The band gap, volume per atom and density of crystals that contain boron

The table below lists the band gap, volume per atom and density of 13 crystals that contain boron, all calculated with PBE+D3(BJ) in the unnamed plane-wave code.

| crystal | structure | band gap (eV) | volume per atom (Å³) | density (g/cm³) |
|---|---|---|---|---|
| Zr2BAs3 | P3m1 | 0.0 | 18 | 6 |
| TiB | Cmcm | 0.0 | 10 | 5 |
| TiB2 | P6/mmm | 0.0 | 8 | 5 |
| TiB4 | P6/mmm | 0.0 | 8 | 4 |
| TiB6 | P6/mmm | 0.0 | 9 | 3 |
| MgB2 | P6/mmm | 0.0 | 9 | 3 |
| CaB6 | Pm-3m | 0.1 | 10 | 2 |
| BN | R3m | 4.2 | 9 | 2 |
| BN | Cm | 1.8 | 9 | 2 |
| BN | R-3m | 3.9 | 9 | 2 |
| BN | Fmm2 | 3.7 | 9 | 2 |
| BN | Imm2 | 3.5 | 9 | 2 |
| BN | P-3m1 | 4.3 | 9 | 2 |

A mean band gap of 3.6 eV for the 6 crystals that contain nitrogen compares with 0.0 eV for all the others. As a loose trend, the density is lower in those crystals whose band gap is larger.